Each row of the table is one of 12 crystals with the Heusler structure that contain tin. The lattice parameter a, minimum optical phonon frequency and elastic constant C44 are given for each. The calculations used PET-OMat-S and were run in UPET.

| crystal | a (Å) | min. optical phonon at Γ (cm⁻¹) | C44 (GPa) |
|---|---|---|---|
| MnAu2Sn | 6.71 | 74 | 20.5 |
| Au2PdSn | 6.69 | 82 | 30.2 |
| MnAg2Sn | 6.69 | 95 | 36.0 |
| Cu2AuSn | 6.38 | 93 | 37.7 |
| Li2MnSn | 6.44 | 102 | 53.5 |
| Mn2CrSn | 6.07 | 119 | 58.1 |
| Mn2ReSn | 6.08 | 80 | 64.7 |
| CoNi2Sn | 5.94 | 133 | 76.4 |
| Mn2FeSn | 6.15 | 182 | 89.8 |
| ZrFe2Sn | 6.24 | 196 | 94.4 |
| MnRh2Sn | 6.29 | 143 | 95.8 |
| TiCo2Sn | 6.08 | 193 | 99.6 |

For TiCo2Sn the elastic constant C44 is 99.6 GPa. No crystal in the table goes above that. For MnAu2Sn it is 20.5 GPa, and none goes below. There is a trend here. As the minimum optical phonon frequency goes up, the elastic constant C44 tends to go up too. Expect some exceptions. Here is a case that breaks the rule. MnAg2Sn has a minimum optical phonon frequency of 95 cm⁻¹, Mn2ReSn one of 80 cm⁻¹. So the minimum optical phonon frequency is higher for MnAg2Sn. Its elastic constant C44 is 36.0 GPa, though, and that is lower than 64.7 GPa for Mn2ReSn. Look at the 3 crystals that contain gold. On average their elastic constant C44 is 29.5 GPa. For all the others it is 74.3 GPa.